**A table of films that contain arsenic with their band gap, ionisation energy and electron affinity**

We calculated the band gap, ionisation energy and electron affinity of 10 films that contain arsenic with PBE in Quantum ESPRESSO, and the table collects the results.

| crystal | crystal structure | film | band gap (eV) | ionisation energy (eV) | electron affinity (eV) |
|---|---|---|---|---|---|
| K4BeAsP(11-20) | R3m | 14.2 Å | 0.420 | 2.72 | 2.3 |
| CaCdAsCl(11-20) | P-6m2 | 9.3 Å | 1.515 | 4.51 | 3.0 |
| AlInAsP(11-20) | R3m | 4.1 Å | 1.946 | 5.56 | 3.6 |
| Al3Sb2As(11-20) | P3m1 | 4.3 Å | 1.597 | 5.28 | 3.7 |
| ZnSnAs2(11-20) | P3m1 | 4.2 Å | 1.334 | 5.33 | 4.0 |
| Al3Ga2As5(100) | – | 8 Å, As at the surface | 1.168 | 5.19 | 4.0 |
| Al3GaSb3As(11-20) | R3m | 8.6 Å | 0.835 | 4.87 | 4.0 |
| GaInAsP(010) | Cm | 10.3 Å | 0.978 | 5.02 | 4.0 |
| Ga4SbAs2P(010) | Cm | 10.3 Å | 0.774 | 4.88 | 4.1 |
| Al2GaAsP2(11-20) | P3m1 | 7.9 Å | 1.260 | 5.46 | 4.2 |

The largest band gap belongs to AlInAsP(11-20), at 1.946 eV. The smallest belongs to K4BeAsP(11-20), at 0.420 eV. The ionisation energy and the band gap tend to rise together: a higher ionisation energy usually means a larger band gap. The tendency does not hold for Al3Ga2As5(100) and CaCdAsCl(11-20). Although Al3Ga2As5(100) has the higher ionisation energy, 5.19 eV compared with 4.51 eV, its band gap of 1.168 eV is smaller than the 1.515 eV of CaCdAsCl(11-20). With ionisation energies of 5.56 eV and 5.46 eV, AlInAsP(11-20) and Al2GaAsP2(11-20) are almost equal in this respect. Their band gaps, 1.946 eV and 1.260 eV, are not.